# Ionisation energy and band gap across films with (001) faces

We worked through 7 films with (001) faces in the unnamed code, computing the ionisation energy and band gap of each with r2SCAN, and the results went into the table below.

```
crystal       crystal structure             film  ionisation energy (eV)  band gap (eV)
TiO2(001)                rutile            5.8 Å                    7.13            3.2
RbCl(001)             rock salt           16.7 Å                    6.31            5.5
RbF(001)              rock salt           17.2 Å                    6.05            5.7
HfO2(001)                rutile           19.4 Å                    5.97            4.3
Si(001)                 diamond  8.2 Å, H-capped                    5.30            1.7
Pb2TeSe(001)               C2/m            7.3 Å                    4.24            0.5
Sr2NF(001)                Fd-3m            7.9 Å                    2.49            1.1
```

The largest band gap in the table belonged to RbF(001) (5.7 eV), and the smallest band gap belonged to Pb2TeSe(001) (0.5 eV). There was a rough trend: a higher ionisation energy tended to come with a larger band gap. TiO2(001) and RbF(001) were among the cases that broke the trend. With 7.13 eV, TiO2(001) had an ionisation energy that was higher than the 6.05 eV of RbF(001), and still its band gap of 3.2 eV was smaller than the 5.7 eV of RbF(001).